Here are 12 point defects in crystals that contain molybdenum, each with its outward shift of the neighbours and defect formation energy as calculated by PBE+D3(BJ). The calculations were run in GPAW.

| crystal | crystal structure | defect | mean outward shift of neighbours (Å) | defect formation energy (eV) |
|---|---|---|---|---|
| MoSeS | P-6m2 | Se-on-Mo antisite (next to 6 Se), cell of 24 atoms | 0.19 | 5.366 |
| WMoSe4 | P-6m2 | Se-on-Mo antisite, −1.2% biaxial strain in the (0001) plane, cell of 24 atoms | 0.18 | 5.338 |
| W3MoSe8 | Pmm2 | W vacancy (site 2 of 3), cell of 23 atoms | -0.04 | 4.856 |
| WMoO4 | P-6m2 | O vacancy (next to 3 W), cell of 23 atoms | -0.02 | 4.681 |
| Zr2WMoS8 | P3m1 | S vacancy (site 4 of 8), cell of 35 atoms | 0.03 | 4.019 |
| WMoS4 | P-6m2 | S vacancy (next to 3 Mo), +2% biaxial strain in the (0001) plane, cell of 23 atoms | -0.02 | 3.545 |
| WMoSe2S2 | P3m1 | S vacancy (site 2 of 4), cell of 35 atoms | 0.01 | 3.442 |
| NbW2MoS8 | P3m1 | S vacancy (site 3 of 8), cell of 35 atoms | 0.06 | 2.919 |
| TiMoSe4 | P-6m2 | Se vacancy (next to 3 Ti), cell of 23 atoms | 0.25 | 1.762 |
| TiMoS4 | P-6m2 | Mo-on-Ti antisite, cell of 24 atoms | -0.01 | 1.389 |
| Li2Mo6P3Cl3 | Pm | Cl-on-Mo antisite (site 2 of 6), cell of 28 atoms | 0.05 | 1.386 |
| TaWMo2S8 | Pmm2 | Ta-on-Mo antisite (site 1 of 2), cell of 24 atoms | 0.03 | -0.457 |

Knowing the outward shift of the neighbours of a crystal here tells us little about its defect formation energy. The 5 crystals that contain selenium have a mean defect formation energy of 4.153 eV, while the rest average 2.497 eV. These defects carry no charge, and their energies are calculated for atoms exchanged with the pure elements.